Density and mean nearest-neighbour distance across crystals that contain oxygen

The following table gives density and mean nearest-neighbour distance for 11 crystals that contain oxygen. The values were obtained from MACE-MPA-0 calculations performed with MACE. Unlike the other columns, the mean atomic mass is determined by the formula alone.

| crystal | density (g/cm³) | mean nearest-neighbour distance (Å) | mean atomic mass (u) |
|---|---|---|---|
| WMo3O12 (P4) | 4.754 | 1.838 | 41 |
| HfTi2Pb3O9 (Pmm2) | 8.276 | 2.037 | 69 |
| Li2Nb2ZnO7 (I4/mmm) | 4.223 | 2.053 | 31 |
| K3TaNb2O9 (Amm2) | 5.142 | 2.102 | 42 |
| Sr4WMoO8 (Cmmm) | 6.016 | 2.133 | 54 |
| Sr4ZrHfTi2O12 (I4/mmm) | 5.646 | 2.162 | 45 |
| Ba2ScSbO6 (P4/mmm) | 6.206 | 2.208 | 54 |
| KHf2BiO6 (P4/mmm) | 8.274 | 2.222 | 70 |
| BaSrHfSnO6 (P4_2/mmc) | 7.140 | 2.249 | 62 |
| La2Mn2Se2O3 (I4/mmm) | 5.853 | 2.388 | 66 |
| EuBi2ClO4 (P4/mmm) | 7.792 | 2.430 | 84 |

Crystals with a larger mean nearest-neighbour distance tend to have a higher mean atomic mass as well. Sr4ZrHfTi2O12 and HfTi2Pb3O9 run against this tendency. The mean nearest-neighbour distance of Sr4ZrHfTi2O12 is larger (2.162 Å against 2.037 Å), yet its mean atomic mass is lower (45 u against 69 u). Although their mean nearest-neighbour distance is almost equal, at 2.037 Å for HfTi2Pb3O9 and 2.053 Å for Li2Nb2ZnO7, the two differ markedly in mean atomic mass: 69 u against 31 u.